Table of shear modulus, mean nearest-neighbour distance, longitudinal speed of sound and density for crystals that contain nitrogen

We calculated the shear modulus, mean nearest-neighbour distance, longitudinal speed of sound and density of 7 crystals that contain nitrogen with PBEsol, using ABINIT, and the results are given below.

```
crystal              shear modulus (GPa)  mean nearest-neighbour distance (Å)  longitudinal speed of sound (km/s)  density (g/cm³)
Sr5CaBi2N2 (I4/mmm)                 41.4                               2.7426                                 4.3            5.723
YN (zinc blende)                    31.9                               2.2631                                 5.8            4.788
AlGa2P2N (I-4m2)                    56.2                               2.1904                                 6.7            3.956
YScN2 (P3m1)                        51.0                               2.1736                                 6.9            4.441
ScAlN2 (R-3m)                      163.9                               2.1094                                10.3            4.267
ScAlGa2N4 (Cmmm)                   152.5                               2.0795                                 8.6            5.793
YGaN2 (P-4m2)                       32.9                               2.0655                                 5.8            5.357
```

Of all entries, the longitudinal speed of sound was highest for ScAlN2 (10.3 km/s) and lowest for Sr5CaBi2N2 (4.3 km/s). On the whole, the longitudinal speed of sound rose with the shear modulus, though not in every case. One exception was Sr5CaBi2N2: its shear modulus was higher than that of YN (41.4 GPa against 31.9 GPa), yet its longitudinal speed of sound was lower (4.3 km/s against 5.8 km/s). Across the table, the 3 crystals that contain scandium had a mean longitudinal speed of sound of 8.6 km/s, and the others one of 5.7 km/s.